The table lists the calculated densities of states near the Fermi level of 13 crystals that contain arsenic, obtained with PBEsol+D3(BJ) in GPAW 26.7.0. Structures had previously been relaxed with r2SCAN. The column for mean atomic mass reflects the formula alone, not the calculations.

```
crystal            DOS within 0.2 eV of the Fermi level (states/eV per atom)  mean atomic mass (u)
In2BiAs (P-4m2)                                                         0.44                   128
SrHg2As2 (P-3m1)                                                        0.07                   128
Ga2BiAs (P-4m2)                                                         0.42                   106
SbAs (R3m)                                                              0.09                    98
Al2GaBiAs2 (P3m1)                                                       0.04                    80
AlInAs2 (P-3m1)                                                         0.38                    73
SrCu2As2 (P-3m1)                                                        0.67                    73
Ga3As2N (Imm2)                                                          0.03                    62
Ga2AsN (Pmn2_1)                                                         0.03                    57
Ga2AsN (P3m1)                                                           0.12                    57
As2SeO2 (I4/mmm)                                                        0.07                    52
Cu3AsS4 (P-43m)                                                         0.32                    49
AlGaAsN (Cm)                                                            0.13                    46
```

The density of states near the Fermi level of these crystals shows no clear dependence on their mean atomic mass. Crystals that contain nitrogen, 4 in number, average a density of states near the Fermi level of 0.08 states/eV per atom, the others 0.28 states/eV per atom.